## Computed density and volume per atom of selected crystals that contain hafnium

Using VASP with r2SCAN, the density and volume per atom of 13 crystals that contain hafnium were calculated, and they are listed in the following table. The mean atomic mass in the table is not a calculated result but follows directly from the formula.

| crystal | structure | density (g/cm³) | mean atomic mass (u) | volume per atom (Å³) |
|---|---|---|---|---|
| Hf6CO | P312 | 12.994 | 137.37 | 17.55 |
| Hf4CoP | P4/mcc | 12.551 | 133.98 | 17.73 |
| HfNi2 | cubic Laves | 12.194 | 98.63 | 13.43 |
| CeHf3Si4 | Pm | 8.909 | 98.49 | 18.36 |
| HfCoPtSi2 | Cmme | 11.166 | 97.73 | 14.53 |
| HfPbBi2O6 | Pmm2 | 8.655 | 89.96 | 17.26 |
| HfTa2MoC4 | R3m | 12.655 | 85.55 | 11.22 |
| HfAl2Ru | F-43m | 8.885 | 83.38 | 15.58 |
| Hf2Ni3Si4 | Cmce | 8.998 | 71.71 | 13.23 |
| Zr3Hf2CN4 | R-3m | 9.641 | 69.87 | 12.03 |
| NaHf2BiO6 | P4mm | 8.202 | 68.49 | 13.87 |
| ZrHf5Si2O16 | I-4m2 | 8.669 | 53.99 | 10.34 |
| HfGeSn2O8 | Immm | 7.405 | 51.38 | 11.52 |

As a tendency, the mean atomic mass increases with the density, so crystals with a higher density mostly show a higher mean atomic mass. An exception is Zr3Hf2CN4, whose density of 9.641 g/cm³ is higher than that of HfPbBi2O6 (8.655 g/cm³), while its mean atomic mass, 69.87 u, is lower than that of HfPbBi2O6, 89.96 u. Density is the mean atomic mass divided by the volume per atom. For HfPbBi2O6 the volume per atom is 17.26 Å³, against 12.03 Å³ for Zr3Hf2CN4, and this outweighs the heavier atoms of HfPbBi2O6, which is therefore the less dense crystal. Taking the 3 crystals that contain carbon separately, their mean density is 11.763 g/cm³, compared with 9.563 g/cm³ for the remaining crystals. Hf6CO has the highest density in the table, 12.994 g/cm³, and HfGeSn2O8 has the lowest, 7.405 g/cm³. A similar density does not mean a similar mean atomic mass here: HfPbBi2O6 and ZrHf5Si2O16 have 8.655 g/cm³ and 8.669 g/cm³, but 89.96 u and 53.99 u.

Some of the crystals considered here exist only on paper, and the calculations do not show whether all of them can be made.